Computed Debye temperature and density for crystals that contain zirconium

The Debye temperature and density of 15 crystals that contain zirconium are listed in the table below. All values were calculated with PET-OMat-S in UPET 0.3.1.

| crystal | structure | elastic Debye temperature (K) | density (g/cm³) |
|---|---|---|---|
| ZrTi6C2N5 | Cm | 834.23 | 5.49 |
| ZrHf2WN4 | Cmmm | 425.49 | 12.57 |
| ZrHfTiAlN | Pmma | 443.14 | 7.37 |
| Zr2VCN2 | P-3m1 | 679.56 | 6.66 |
| ZrHf2C2N | C2/m | 564.90 | 10.83 |
| Zr3Hf2CN4 | I4mm | 558.46 | 9.56 |
| Zr3TaN4 | R-3m | 535.47 | 9.02 |
| ZrHfAlPt | F-43m | 89.15 | 11.08 |
| Zr3Ti4N7 | Immm | 700.24 | 6.20 |
| ZrHf4TiN6 | C2/m | 508.81 | 11.32 |
| ZrTa2N3 | P-3m1 | 384.06 | 12.21 |
| Zr2HfVN4 | C2/m | 568.76 | 8.58 |
| ZrTaCN | P4/mmm | 563.52 | 10.60 |
| ZrTi3Nb2N6 | P4/mmm | 666.57 | 6.60 |
| Sc2ZrN3 | P-3m1 | 785.20 | 5.27 |

The Debye temperature is highest for ZrTi6C2N5 (834.23 K) and lowest for ZrHfAlPt (89.15 K). Across the table, a higher density mostly coincides with a lower Debye temperature.

Counter to the trend, ZrHf2C2N shows a Debye temperature of 564.90 K, which is higher than the 443.14 K found for ZrHfTiAlN, even though ZrHf2C2N has the higher density (10.83 g/cm³ against 7.37 g/cm³). A mean Debye temperature of 451.24 K is obtained for the 7 crystals that contain hafnium, and one of 643.61 K for the rest.